## Computed density of states near the Fermi level and lattice parameter a of selected crystals with the rock-salt structure

The table below lists the density of states near the Fermi level and lattice parameter a of 12 crystals with the rock-salt structure. All values were calculated with optB88-vdW in SIESTA.

```
crystal  DOS within 0.2 eV of the Fermi level (states/eV per atom)  a (Å)
YAs                                                           0.10   5.82
ScP                                                           0.12   5.31
YSb                                                           0.14   6.20
HfC                                                           0.14   4.65
TiC                                                           0.15   4.34
ZrC                                                           0.15   4.72
InN                                                           0.16   4.74
ScBi                                                          0.18   6.02
NbC                                                           0.38   4.50
MnO                                                           0.48   4.43
YSe                                                           0.51   5.78
KS                                                            3.60   6.39
```

The density of states near the Fermi level does not follow the lattice parameter a in any obvious way here.